## Table of point defects in crystals that contain nitrogen with defect formation energy, outward shift of the neighbours, maximum shift of a host atom and maximum gap near the Fermi level

This table covers 10 point defects in crystals that contain nitrogen. For each crystal it gives the defect formation energy, outward shift of the neighbours, maximum shift of a host atom and maximum gap near the Fermi level. The values come from calculations with PBE in VASP.

```
crystal	crystal structure	defect	defect formation energy (eV)	mean outward shift of neighbours (Å)	max. shift of a host atom (Å)	max. gap near the Fermi level (eV)
Al5GaN6	R3	Ga-on-Al antisite (site 3 of 3), cell of 48 atoms	1.944	0.1	0.061	3.52
Sc3AlIn2N6	P3m1	In vacancy (site 2 of 2), cell of 35 atoms	6.053	0.2	0.257	0.86
Ga3AlN4	Cm	Al vacancy (site 1 of 2), cell of 31 atoms	8.718	0.3	0.294	0.75
Al2GaInN4	I-4	Ga-on-In antisite, cell of 32 atoms	-1.114	-0.1	0.139	1.98
GaAlN2	P-4m2	N vacancy, cell of 31 atoms	4.525	0.0	0.104	2.27
ScInN2	Pmmn	N vacancy (next to 4 In and 2 Sc), cell of 31 atoms	2.034	0.0	0.125	1.06
YScAlN3	Pm	N vacancy (site 3 of 6), cell of 23 atoms	3.141	0.1	0.123	0.26
AlGaIn2N4	P3m1	Al-on-Ga antisite, cell of 32 atoms	-1.715	-0.1	0.058	0.62
AlBN2	P-4m2	Al-on-B antisite, cell of 32 atoms	-1.136	0.2	0.220	3.07
Mg4Si3SnN8	C2	Mg vacancy (site 3 of 3), cell of 31 atoms	5.970	0.1	0.140	1.88
```

As a rule, a larger maximum shift of a host atom goes with a larger outward shift of the neighbours in this table. Not every pair follows the trend. For the Ga-on-In antisite in Al2GaInN4, the maximum shift of a host atom is 0.139 Å and the outward shift of the neighbours is -0.1 Å. For the Ga-on-Al antisite in Al5GaN6, they are 0.061 Å and 0.1 Å. So the Ga-on-In antisite in Al2GaInN4 has the larger maximum shift of a host atom but the smaller outward shift of the neighbours. Each defect is neutral. Its energy assumes that atoms are exchanged with the pure elements.